## Ionisation energy, minimum direct gap and electron affinity of films that contain tellurium

The table below lists ionisation energy, minimum direct gap and electron affinity for 7 films that contain tellurium. All values were calculated with PBEsol in GPAW.

```
crystal           crystal structure                     film  ionisation energy (eV)  minimum direct gap (eV)  electron affinity (eV)
ZnTe(10-10)                       –  11 Å, Te at the surface                    5.16                     1.68                    3.48
Mg3ZnCd2Te6(010)                 Cm                   20.4 Å                    5.51                     1.62                    3.89
Zn2CdTe3(100)                 I-4m2                   11.0 Å                    5.15                     1.48                    3.67
As2Te2S(010)                     Cm                    3.9 Å                    5.17                     1.27                    3.94
MgHg2Te2S(100)                 Imm2                    4.5 Å                    5.28                     1.09                    4.19
BaTe3(100)                  P-42_1m                    7.9 Å                    5.21                     1.05                    4.16
GaIn3Te4(100)                 I-42m                    8.3 Å                    4.96                     0.56                    4.56
```

Among these crystals, ZnTe(10-10) has the largest minimum direct gap (1.68 eV) and GaIn3Te4(100) the smallest (0.56 eV). Crystals with a larger minimum direct gap tend to have a smaller electron affinity. An exception appears for Mg3ZnCd2Te6(010) and Zn2CdTe3(100), where Mg3ZnCd2Te6(010) has the larger minimum direct gap (1.62 eV against 1.48 eV) but a larger electron affinity (3.89 eV against 3.67 eV). On average, the minimum direct gap is 1.59 eV for the 3 crystals that contain zinc and 0.99 eV for the others.